### Volume per atom and density of crystals of the WC type

For 9 crystals of the WC type I give here the volume per atom and density. The values come from my own calculations with RPBE, run in VASP. The column of mean atomic mass needs no calculation, since the formula fixes it.

| crystal | mean atomic mass (u) | volume per atom (Å³) | density (g/cm³) |
|---|---|---|---|
| TiAl | 37 | 17.1 | 3.64 |
| TiC | 30 | 11.0 | 4.51 |
| AlSn | 73 | 26.0 | 4.66 |
| CoO | 37 | 9.8 | 6.37 |
| PbS | 120 | 28.5 | 6.97 |
| AgRh | 105 | 16.3 | 10.76 |
| PtSe | 137 | 19.7 | 11.56 |
| TaN | 97 | 11.1 | 14.60 |
| WC | 98 | 10.7 | 15.24 |

On the whole, the density is higher where the mean atomic mass is higher. The tendency does not hold for PbS and TaN: with 120 u the mean atomic mass of PbS is higher than the 97 u of TaN, while the density of PbS, 6.97 g/cm³, is lower than that of TaN, 14.60 g/cm³. Although the atoms of PbS are heavier than those of TaN, each occupies 28.5 Å³ against 11.1 Å³. That is why PbS is the less dense crystal. No crystal here exceeds the density of WC, which is 15.24 g/cm³, and none falls below that of TiAl, which is 3.64 g/cm³.